Calculated density and band gap for a set of crystals that contain lead

This screening covered 6 crystals that contain lead. Their density and band gap were computed with PBE in the unnamed plane-wave code and are collected in the table. The mean atomic mass depends only on the formula, so it is not a result of the calculations.

```
crystal     structure  density (g/cm³)  mean atomic mass (u)  band gap (eV)
NiRhPb4          I422            12.15                   165           0.00
CdAuPb8          C222            10.53                   197           0.00
PbZrO3           P4mm             7.68                    69           2.23
Pb6Te2SeS3       C2/m             7.67                   139           0.56
Si3Ge4Pb2C         Cm             6.10                    80           0.00
ZnPb2Cl6       I4/mmm             5.11                    77           2.05
```

Where the mean atomic mass is higher, the band gap is usually smaller. Pb6Te2SeS3 goes against the trend when set beside Si3Ge4Pb2C. Its mean atomic mass is higher, 139 u against 80 u, while its band gap is larger, 0.56 eV against 0.00 eV.